Listed: ionisation energy, electron affinity and band gap of 8 films that contain fluorine, computed with PBE0@PBE in GPAW 26.7.0. Prior to these calculations, all structures had been relaxed with r2SCAN.

| crystal | crystal structure | film | ionisation energy (eV) | electron affinity (eV) | band gap (eV) |
|---|---|---|---|---|---|
| ZnF2(110) | rutile | 6.8 Å | 10.868 | 4.156 | 6.712 |
| Cs2PtF6(110) | Fm-3m | 12.7 Å | 8.490 | 3.106 | 5.384 |
| BaCdAsF(100) | P4/nmm | 4.4 Å | 4.387 | 2.284 | 2.102 |
| BeF2(0001) | P3_121 | 10.4 Å | 11.944 | 1.737 | 10.207 |
| Cs3AlF6(110) | Fm-3m | 9.8 Å | 8.762 | 1.181 | 7.581 |
| SrBrF(100) | P4/nmm | 6.3 Å | 6.676 | 1.162 | 5.514 |
| KHF2(100) | I4/mcm | 8.4 Å | 10.396 | 0.724 | 9.672 |
| BaClF(100) | P4/nmm | 10.9 Å | 7.429 | 0.648 | 6.781 |

The band gap ranges from 2.102 eV for BaCdAsF(100) to 10.207 eV for BeF2(0001). A tendency is seen: as the ionisation energy rises, the band gap mostly rises with it. Against this trend, the band gap of ZnF2(110) (6.712 eV) is smaller than that of Cs3AlF6(110) (7.581 eV), even though the ionisation energy of ZnF2(110) (10.868 eV) is higher than that of Cs3AlF6(110) (8.762 eV).